Crystals of space group I4/mmm that contain molybdenum: formation energy, elastic constant C11 and Debye temperature

The numbers below are calculated, not measured: formation energy, elastic constant C11 and Debye temperature for 14 crystals of space group I4/mmm that contain molybdenum, obtained with MACE-MPA-0 in MACE 0.3.16.

```
crystal   formation energy (eV/atom)  C11 (GPa)  elastic Debye temperature (K)
W2MoN3                        -0.144     543.13                          397.0
TaMo2                         -0.159     518.29                          394.8
MoSi2                         -0.507     490.49                          732.0
Nb2WMo2                       -0.090     490.43                          364.2
Rh8Mo                         -0.114     484.58                          477.0
Ti3Mo2N5                      -1.168     471.80                          585.6
Nb2MoCN2                      -0.603     458.97                          478.9
Al3Ru4Mo                      -0.551     438.76                          531.4
Ti2RuMo2                      -0.411     410.47                          426.9
Ta2MoSi6                      -0.445     327.73                          565.0
Pd8Mo                         -0.088     282.54                          324.2
Ru2MoSi6                      -0.320     266.47                          507.7
Hf2MoSi6                      -0.406     249.80                          458.0
MoSn2                          0.230     130.96                          261.6
```

In this table I can't see any clear relation between elastic constant C11 and Debye temperature. Of all the entries, MoSn2 has the lowest elastic constant C11 (130.96 GPa), while W2MoN3 has the highest (543.13 GPa).